Calculated here with r2SCAN in GPAW 26.7.0: work function and density of states near the Fermi level of 10 films with (110) faces, one row per crystal. Structures were relaxed beforehand with PBEsol.

```
crystal        crystal structure                     film  work function (eV)  DOS within 0.2 eV of the Fermi level (states/eV per atom)
HfW(110)               CsCl type                    9.3 Å                 4.5                                                        1.4
AlNiCuRh(110)               Pmm2                    8.6 Å                 4.9                                                        0.8
AlPd(110)              CsCl type                   12.9 Å                 4.8                                                        0.3
HfRu(110)              CsCl type                   11.3 Å                 4.4                                                        0.5
Li2GaIr(110)               F-43m                    8.4 Å                 3.6                                                        0.4
MgCu(110)                   P4mm                    8.8 Å                 3.9                                                        0.3
AlCo2Ge(110)                   –   8 Å, Ge at the surface                 4.9                                                        0.6
ScTaGe4(110)                F222                    8.8 Å                 4.2                                                        0.5
Al(110)                        –  10 Å, Al at the surface                 4.0                                                        0.5
CuIr(110)                 P4/mmm                   15.0 Å                 5.2                                                        1.5
```

There is a general tendency for a larger work function to come with a higher density of states near the Fermi level. Not every pair follows the tendency. The work function of AlPd(110) is larger than that of Al(110) (4.8 eV versus 4.0 eV), while its density of states near the Fermi level of 0.3 states/eV per atom is lower than the 0.5 states/eV per atom of Al(110).